Computed density, shear modulus, bulk modulus and band gap of crystals that contain yttrium

Each of the 12 crystals that contain yttrium in the table has been treated with PBE in VASP, and the density, shear modulus, bulk modulus and band gap given there are the results of these calculations.

```json
[
  {"crystal": "LaYS3 (P3m1)", "density (g/cm³)": 4.28, "shear modulus (GPa)": 13.1, "bulk modulus (GPa)": 61, "band gap (eV)": 2.146},
  {"crystal": "YScAlN3 (Pmmm)", "density (g/cm³)": 4.76, "shear modulus (GPa)": 112.9, "bulk modulus (GPa)": 184, "band gap (eV)": 0.552},
  {"crystal": "Y2GaInN4 (P-42m)", "density (g/cm³)": 5.41, "shear modulus (GPa)": 36.2, "bulk modulus (GPa)": 119, "band gap (eV)": 0.447},
  {"crystal": "Y2ZnPt (P4/mmm)", "density (g/cm³)": 8.21, "shear modulus (GPa)": 36.5, "bulk modulus (GPa)": 78, "band gap (eV)": 0.000},
  {"crystal": "YScAlN3 (C2/c)", "density (g/cm³)": 4.77, "shear modulus (GPa)": 101.6, "bulk modulus (GPa)": 180, "band gap (eV)": 0.592},
  {"crystal": "LiYSeO (P3m1)", "density (g/cm³)": 4.13, "shear modulus (GPa)": 18.8, "bulk modulus (GPa)": 74, "band gap (eV)": 1.503},
  {"crystal": "Y2ScAlN4 (P2/m)", "density (g/cm³)": 5.10, "shear modulus (GPa)": 106.1, "bulk modulus (GPa)": 175, "band gap (eV)": 0.310},
  {"crystal": "YB6 (Pm-3m)", "density (g/cm³)": 3.71, "shear modulus (GPa)": 83.3, "bulk modulus (GPa)": 173, "band gap (eV)": 0.000},
  {"crystal": "Y2Sc3AlN6 (Pmmm)", "density (g/cm³)": 4.77, "shear modulus (GPa)": 70.5, "bulk modulus (GPa)": 182, "band gap (eV)": 0.249},
  {"crystal": "Y2ScAlN4 (R-3m)", "density (g/cm³)": 5.14, "shear modulus (GPa)": 102.8, "bulk modulus (GPa)": 179, "band gap (eV)": 0.312},
  {"crystal": "LaYF6 (P2/m)", "density (g/cm³)": 4.29, "shear modulus (GPa)": 30.9, "bulk modulus (GPa)": 69, "band gap (eV)": 6.587},
  {"crystal": "YGaO3 (R3c)", "density (g/cm³)": 5.83, "shear modulus (GPa)": 62.9, "bulk modulus (GPa)": 129, "band gap (eV)": 3.372}
]
```

At the upper end of the shear modulus values stands YScAlN3 (Pmmm) with 112.9 GPa. The lower end is held by LaYS3, with 13.1 GPa. Where the shear modulus is higher, the bulk modulus is usually higher too.

A comparison of Y2ScAlN4 (P2/m) with Y2Sc3AlN6 runs the other way. With 106.1 GPa against 70.5 GPa, the shear modulus of Y2ScAlN4 (P2/m) is higher, while its bulk modulus, 175 GPa against 182 GPa, is lower. Splitting the table, one finds a mean shear modulus of 98.8 GPa among the 5 crystals that contain scandium and of 40.2 GPa among the others. Measured band gaps are usually larger than those obtained with PBE.